# Shear modulus, minimum optical phonon frequency and lattice parameter c for a set of crystals of space group P4/mmm

The table lists shear modulus, minimum optical phonon frequency and lattice parameter c for 6 crystals of space group P4/mmm, calculated with optPBE-vdW in VASP.

```
crystal,shear modulus (GPa),min. optical phonon at Γ (cm⁻¹),c (Å)
MnIn2,36,73,2.932
InNi2Au,54,89,3.643
InAuPd2,49,89,3.931
InCu2Au,27,42,3.693
SrAgO2,48,88,3.397
InAg2Au,17,61,4.402
```

Where the minimum optical phonon frequency is higher, the shear modulus is usually higher too. InAg2Au and InCu2Au do not follow this tendency. InAg2Au has the higher minimum optical phonon frequency (61 cm⁻¹ against 42 cm⁻¹), but its shear modulus is lower (17 GPa against 27 GPa).